# Values of net spin moment per atom and energy above the bulk for a set of sheets that contain iron

This table lists the net spin moment per atom and energy above the bulk of 11 sheets that contain iron. All values were calculated with PBE+D3(BJ) in GPAW 26.7.0.

<table>
<tr><th>crystal</th><th>form</th><th>net moment per atom (μB)</th><th>energy above the bulk (J/m²)</th></tr>
<tr><td>VFeTe2S2</td><td>single layer</td><td>0.1</td><td>0.70</td></tr>
<tr><td>NbFeTe3</td><td>2 layers</td><td>0.4</td><td>0.58</td></tr>
<tr><td>FeRuTeC</td><td>single layer</td><td>0.4</td><td>0.62</td></tr>
<tr><td>FeCoO4</td><td>2 layers</td><td>0.5</td><td>0.30</td></tr>
<tr><td>Fe2TeSe</td><td>3 layers</td><td>0.9</td><td>0.59</td></tr>
<tr><td>MnFeTeSe</td><td>single layer</td><td>0.9</td><td>0.63</td></tr>
<tr><td>Fe4Te3Se</td><td>single layer</td><td>1.0</td><td>0.57</td></tr>
<tr><td>FeTe</td><td>2 layers</td><td>1.0</td><td>0.62</td></tr>
<tr><td>Fe2PBr</td><td>2 layers</td><td>1.1</td><td>0.56</td></tr>
<tr><td>Fe2AsCl</td><td>3 layers</td><td>1.2</td><td>0.41</td></tr>
<tr><td>Fe2AsI</td><td>single layer</td><td>1.3</td><td>0.65</td></tr>
</table>

For Fe2AsI the net spin moment per atom is 1.3 μB. No crystal in the table goes above that. For VFeTe2S2 it is 0.1 μB, and none goes below. Look at the net spin moment per atom and energy above the bulk columns side by side. No clear trend appears in this set.